**Films with (001) faces that contain oxygen and their calculated mean nearest-neighbour distance, minimum direct gap and ionisation energy**

All values of mean nearest-neighbour distance, minimum direct gap and ionisation energy in the table refer to 12 films with (001) faces that contain oxygen and were computed with the unnamed plane-wave code at the r2SCAN level.

<table>
<tr><th>crystal</th><th>crystal structure</th><th>film</th><th>mean nearest-neighbour distance (Å)</th><th>minimum direct gap (eV)</th><th>ionisation energy (eV)</th></tr>
<tr><td>ZrSeO(001)</td><td>P2_13</td><td>5.8 Å</td><td>2.156</td><td>2.205</td><td>5.45</td></tr>
<tr><td>Ag2SeO4(001)</td><td>Fddd</td><td>12.5 Å</td><td>1.858</td><td>1.140</td><td>6.52</td></tr>
<tr><td>In2WO6(001)</td><td>P4_2/mnm</td><td>4.8 Å</td><td>1.960</td><td>1.612</td><td>5.39</td></tr>
<tr><td>CdO(001)</td><td>rock salt</td><td>18.8 Å</td><td>2.348</td><td>1.571</td><td>4.98</td></tr>
<tr><td>Mg2ZnO3(001)</td><td>Immm</td><td>9.1 Å</td><td>2.028</td><td>1.901</td><td>4.45</td></tr>
<tr><td>ZrHfO4(001)</td><td>P-42_1m</td><td>6.4 Å</td><td>1.953</td><td>4.588</td><td>6.57</td></tr>
<tr><td>MoPbO4(001)</td><td>I4_1/a</td><td>9.0 Å</td><td>1.901</td><td>2.997</td><td>7.20</td></tr>
<tr><td>LaYO3(001)</td><td>C2/m</td><td>5.7 Å</td><td>2.270</td><td>3.953</td><td>5.15</td></tr>
<tr><td>ScVO4(001)</td><td>I4_1/a</td><td>13.2 Å</td><td>1.790</td><td>2.772</td><td>8.11</td></tr>
<tr><td>Al2O3(001)</td><td>C2/m</td><td>5.5 Å</td><td>1.744</td><td>3.863</td><td>6.84</td></tr>
<tr><td>ZnGeO3(001)</td><td>Pnma</td><td>5.0 Å</td><td>1.852</td><td>2.265</td><td>6.86</td></tr>
<tr><td>GaInO3(001)</td><td>C2/m</td><td>11.8 Å</td><td>1.889</td><td>1.127</td><td>6.76</td></tr>
</table>

Among the crystals in the table, ScVO4(001) has the highest ionisation energy (8.11 eV), whereas Mg2ZnO3(001) has the lowest (4.45 eV). In general, a higher ionisation energy goes along with a smaller mean nearest-neighbour distance in this set. Not all pairs follow the trend. For MoPbO4(001), the ionisation energy is higher than for Ag2SeO4(001) (7.20 eV against 6.52 eV), while the mean nearest-neighbour distance of MoPbO4(001) (1.901 Å) is larger than that of Ag2SeO4(001) (1.858 Å).